The following table contains minimum direct gaps for 11 crystals of space group C2 that contain oxygen. The values were calculated with VASP 6.6.1 at the G0W0@PBE level. The crystal structures were relaxed beforehand with PBE. No calculation is required for the mean atomic mass, which is determined by the formula.

| crystal | mean atomic mass (u) | minimum direct gap (eV) |
|---|---|---|
| TiWBi2O8 | 65 | 3.06 |
| GePb2O6 | 65 | 0.55 |
| Zr2GeO6 | 39 | 6.58 |
| HfSi2O6 | 37 | 7.61 |
| Si2SnO6 | 30 | 6.18 |
| LiAlAs2O7 | 27 | 5.74 |
| ScGaSi2O7 | 26 | 6.37 |
| AlInN2O8 | 25 | 5.72 |
| AlGaN2O8 | 21 | 7.02 |
| Si2CO6 | 18 | 9.05 |
| ScB3O6 | 17 | 7.89 |

The minimum direct gap ranges from 0.55 eV for GePb2O6 to 9.05 eV for Si2CO6. Crystals with a higher mean atomic mass tend to have a smaller minimum direct gap. This tendency is not followed by Zr2GeO6 and AlInN2O8. Although Zr2GeO6 has the higher mean atomic mass (39 u against 25 u), its minimum direct gap is larger (6.58 eV against 5.72 eV). The 4 crystals that contain silicon have a mean minimum direct gap of 7.30 eV, the others one of 5.22 eV.